## Calculated transverse speed of sound, formation energy, Young's modulus and Poisson's ratio across crystals that contain silicon

The table below lists the transverse speed of sound, formation energy, Young's modulus and Poisson's ratio of 9 crystals that contain silicon, all calculated with PET-OMat-S in UPET.

| crystal | structure | transverse speed of sound (km/s) | formation energy (eV/atom) | Young's modulus (GPa) | Poisson's ratio |
|---|---|---|---|---|---|
| SiC | zinc blende | 7.6 | -0.267 | 430.3 | 0.1598 |
| Ti2Si3C5 | P3m1 | 5.1 | -0.166 | 232.3 | 0.2863 |
| Co4NiSi10 | I4/mmm | 3.6 | -0.441 | 174.5 | 0.3248 |
| ZnSiAsP | Cc | 3.5 | -0.256 | 120.0 | 0.2353 |
| Si2PbN4 | P2_1/m | 3.2 | -0.292 | 158.3 | 0.3319 |
| CoNi2IrSi4 | P2_1/m | 3.0 | -0.543 | 191.5 | 0.3186 |
| ZnSiS3 | R3c | 2.8 | -0.381 | 77.2 | 0.3441 |
| ZrSiGe2 | Amm2 | 2.7 | -0.094 | 99.9 | 0.3015 |
| LaPd2Si3 | P6/mmm | 2.3 | -0.641 | 97.2 | 0.3503 |

A higher formation energy mostly comes with a lower Poisson's ratio in this table, though not in every case. Exceptions exist. Take ZrSiGe2: its formation energy, -0.094 eV/atom, is higher than that of SiC, -0.267 eV/atom. Yet its Poisson's ratio, 0.3015, is higher than that of SiC, 0.1598.